The table below lists the minimum direct gap and formation energy of 12 crystals of two elements, which we calculate with PBE+D3(BJ) in CP2K. The formula fixes the mean atomic mass, so this column does not depend on the calculations.

| crystal | structure | minimum direct gap (eV) | formation energy (eV/atom) | mean atomic mass (u) |
|---|---|---|---|---|
| CdI2 | R3m | 2.64 | -0.957 | 122.1 |
| InSe | P-6m2 | 0.27 | -0.485 | 96.9 |
| Ga2Se3 | Cc | 1.00 | -0.593 | 75.3 |
| InP | wurtzite | 0.60 | -0.196 | 72.9 |
| SnO | Cmc2_1 | 1.51 | -1.145 | 67.4 |
| P2Se3 | Pnma | 0.77 | 0.019 | 59.8 |
| IO3 | P-1 | 1.60 | 0.274 | 43.7 |
| P2S3 | Pnma | 0.83 | -0.155 | 31.6 |
| MgS2 | R-3m | 1.06 | -0.944 | 29.5 |
| Al2O3 | R-3c | 6.04 | -3.089 | 20.4 |
| MgO | Pm-3n | 2.83 | -2.472 | 20.2 |
| Si3N4 | P6_3/m | 4.43 | -1.200 | 20.0 |

Where the minimum direct gap is larger, the formation energy is mostly lower. The tendency does not hold for IO3 and InSe. With 1.60 eV against 0.27 eV, IO3 has the larger minimum direct gap, yet its formation energy is higher: 0.274 eV/atom against -0.485 eV/atom. The formation energy is highest for IO3, at 0.274 eV/atom, and lowest for Al2O3, at -3.089 eV/atom.